Table: change in volume per atom and distance to the site's neighbours of molybdenum-doped crystals

Calculated change in volume per atom and distance to the site's neighbours for 9 molybdenum-doped crystals are tabulated here. Method: SevenNet-l3i5, program: SevenNet.

| crystal | crystal structure | defect | change in volume (%) | mean distance to neighbours (Å) |
|---|---|---|---|---|
| LuScTa2O8 | P2 | Mo-doped, cell of 24 atoms | -0.04 | 2.03 |
| WO3 | Cmcm | Mo-doped, cell of 32 atoms | 0.19 | 1.94 |
| Li2ZrWO6 | R3 | Mo-doped, cell of 40 atoms | -0.11 | 1.95 |
| YTaO4 | C2/c | Mo-doped, cell of 24 atoms | 0.28 | 1.92 |
| TaRuSb | half-Heusler | Mo-doped, cell of 24 atoms | 0.30 | 2.71 |
| LiRhF6 | R-3 | Mo-doped, cell of 32 atoms | 0.08 | 1.88 |
| CrIr3 | Cu3Au type | Mo-doped, cell of 32 atoms | 0.79 | 2.74 |
| Al2Fe6C | P4/mmm | Mo-doped, cell of 36 atoms | 1.82 | 2.03 |
| TiNbCo4 | F-43m | Mo-doped, cell of 24 atoms | -0.64 | 2.78 |

Mo-doped TiNbCo4 has the largest distance to the site's neighbours (2.78 Å), Mo-doped LiRhF6 the smallest (1.88 Å). No clear link between the change in volume per atom and the distance to the site's neighbours is visible here. Crystals that contain oxygen, 4 in all, show a mean distance to the site's neighbours of 1.96 Å. For the others the mean is 2.43 Å.